Maximum atomic spin moment and gap between filled and empty levels in a set of point defects in crystals that contain tellurium

This table collects calculated maximum atomic spin moment and gap between filled and empty levels for 10 point defects in crystals that contain tellurium, obtained with HSE06@PBE in GPAW 26.7.0. The calculations used crystal structures that had been relaxed beforehand with PBEsol.

```
crystal	crystal structure	defect	max. spin moment of an atom (μB)	gap between filled and empty levels (eV)
Cd3TeO6	P2_1/c	4.17% N	0.266	1.653
Sr2CaTeO6	P2_1/c	8.33% N	0.272	1.877
Be4TeO7	F-43m	Te vacancy, cell of 47 atoms	0.501	2.311
GeTe2O6	P2_1/c	8.33% F	0.374	1.738
Al2TeSe	–	Sb-doped, sheet, cell of 36 atoms	0.198	0.776
LiTeH	Pmc2_1	12.5% P	0.243	0.958
Hg3Te2Br2	I2_13	Sb-doped, cell of 28 atoms	0.186	0.728
Ga2TeS2	I4_1md	Ga-on-Te antisite, cell of 30 atoms	0.189	0.745
K9Te3H2F	P-3m1	Cl-doped, cell of 30 atoms	0.017	0.987
Mg4Te3Se	P-4m2	P-doped, cell of 32 atoms	0.198	0.956
```

The maximum atomic spin moment of the Te vacancy in Be4TeO7, 0.501 μB, is the largest value in the table, and that of Cl-doped K9Te3H2F, 0.017 μB, is the smallest. As a tendency, the gap between filled and empty levels increases with the maximum atomic spin moment, so crystals with a larger maximum atomic spin moment mostly show a larger gap between filled and empty levels. An exception is Sb-doped Al2TeSe, whose maximum atomic spin moment of 0.198 μB is larger than that of Cl-doped K9Te3H2F (0.017 μB), while its gap between filled and empty levels, 0.776 eV, is smaller than that of Cl-doped K9Te3H2F, 0.987 eV. Taking the 4 crystals that contain oxygen separately, their mean maximum atomic spin moment is 0.353 μB, compared with 0.172 μB for the remaining crystals.